The table below lists the maximum atomic spin moments of 12 crystals that contain cadmium, which I calculated with PBEsol in SIESTA 5.4.2. The geometries come from an earlier relaxation with PBE. Mean atomic mass is taken from the formula and is not an output of the runs.

```
crystal,structure,mean atomic mass (u),max. spin moment of an atom (μB)
HfCdCu2O4,P-3m1,60.25,0.0
CdCu2SnO4,P-3m1,52.78,0.0
MnCdTe2,Pmmm,105.64,4.4
Cd3CoS4,Amm2,65.55,2.4
MnCdTe2,P-3m1,105.64,4.3
MnCdAsI,P3m1,92.29,4.1
MnCd3S4,Amm2,65.05,4.4
Mn2CdFe4Sn,R-3m,70.55,2.7
Mn2Cd2AsPI2,P3m1,86.80,4.1
Cd3NiS4,Amm2,65.52,1.2
ZnCdCu2O4,Cm,46.11,0.2
MnCdPI,P3m1,81.31,3.8
```

On the whole, the mean atomic mass is higher where the maximum atomic spin moment is larger. I note MnCd3S4 against MnCdPI as an exception: the maximum atomic spin moment is 4.4 μB vs. 3.8 μB, so the maximum atomic spin moment of MnCd3S4 is larger, while its mean atomic mass, 65.05 u, is lower than the 81.31 u I get for MnCdPI. Averaged over the 3 crystals that contain oxygen, the maximum atomic spin moment is 0.1 μB. For the rest it is 3.5 μB.